Crystals of space group P-6m2 that contain carbon: density of states near the Fermi level and mean nearest-neighbour distance

This page collects calculated density of states near the Fermi level and mean nearest-neighbour distance for 15 crystals of space group P-6m2 that contain carbon. The calculations used PBEsol as implemented in Quantum ESPRESSO. Unlike the other columns, the mean atomic mass needs no calculation and follows from the formula.

| crystal | DOS within 0.2 eV of the Fermi level (states/eV per atom) | mean atomic mass (u) | mean nearest-neighbour distance (Å) |
|---|---|---|---|
| Hf2Mo2CN3 | 0.5 | 75.4 | 2.22 |
| Nb2MoCN2 | 0.3 | 53.6 | 2.18 |
| NbMo2CN2 | 0.3 | 54.1 | 2.18 |
| Ta2MoCN2 | 0.3 | 83.0 | 2.19 |
| Nb4VC2N3 | 0.5 | 48.9 | 2.18 |
| Sr2Y2P2C | 0.2 | 61.0 | 2.72 |
| NbVCN | 0.5 | 42.5 | 2.03 |
| Ta2WCN2 | 0.3 | 97.6 | 2.18 |
| Ta2V3C5 | 1.0 | 57.5 | 2.14 |
| Li6TeC | 0.1 | 22.7 | 2.23 |
| Na6SeC | 0.2 | 28.6 | 2.66 |
| HfNbC2 | 0.5 | 73.9 | 2.25 |
| Ta2CrCN2 | 0.5 | 75.7 | 2.14 |
| V4AsC2Cl | 0.8 | 42.3 | 2.16 |
| TiWC2 | 0.5 | 63.9 | 2.17 |

Crystals with a larger mean nearest-neighbour distance mostly have a lower density of states near the Fermi level. The tendency does not hold for HfNbC2 and Nb2MoCN2. With a mean nearest-neighbour distance of 2.25 Å against 2.18 Å, HfNbC2 still has a density of states near the Fermi level of 0.5 states/eV per atom, which is higher than the 0.3 states/eV per atom of Nb2MoCN2. With a mean nearest-neighbour distance of 2.18 Å for Nb2MoCN2 and 2.16 Å for V4AsC2Cl, the two are close in mean nearest-neighbour distance, yet their densities of states near the Fermi level differ clearly: 0.3 states/eV per atom against 0.8 states/eV per atom.